All 16 point defects in crystals that contain copper in the table were run with r2SCAN in the unnamed code, and the columns give change in volume per atom and distance to the site's neighbours.

```
crystal      crystal structure                      defect  change in volume (%)  mean distance to neighbours (Å)
LiAl10CuO16               P2/m  Zn-doped, cell of 28 atoms                   1.2                             1.94
BaCu3O4                   Cmmm                    16.7% Li                  −1.1                             1.98
Cu2O                     Pn-3m  Sb-doped, cell of 24 atoms                   4.9                             2.25
Cu2ZnSnS4                I-42m   W-doped, cell of 32 atoms                   2.8                             2.29
Ba2CuHgS4               P4/mmm   P-doped, cell of 32 atoms                  −1.4                             2.34
MgCu2GeTe4               I-42m                    12.5% As                  −3.2                             2.43
CuBC4N4                  P-43m  Bi-doped, cell of 40 atoms                   3.1                             2.45
Cu3Pd               Cu3Au type  Ag-doped, cell of 32 atoms                   0.5                             2.62
Cu3SbTe4                 I-42m  Zn-doped, cell of 32 atoms                   1.2                             2.65
NiCuPdSn                  Pmmm                      25% Ag                   1.4                             2.75
Cu8Ag3AuSn4                 Cm  Pt-doped, cell of 32 atoms                  −0.6                             2.78
Ni4CuAuSn2                R-3m                    6.25% Co                  −0.1                             2.80
Cu5AgSn2                  Pmm2  Li-doped, cell of 32 atoms                  −0.8                             2.83
Cu2HgSiTe4               I-42m  Cd-doped, cell of 40 atoms                   0.0                             2.84
Cu5Au3Sn8                 P2/m  Pb-doped, cell of 32 atoms                   0.7                             2.87
Cu3SbSe4                 I-42m                    8.33% Pb                   4.8                             2.88
```

Comparing change in volume per atom with distance to the site's neighbours across the table, I don't see a clear pattern. Sb-doped Cu2O has the largest change in volume per atom here (4.9 %), and MgCu2GeTe4 with 12.5% As the smallest (−3.2 %).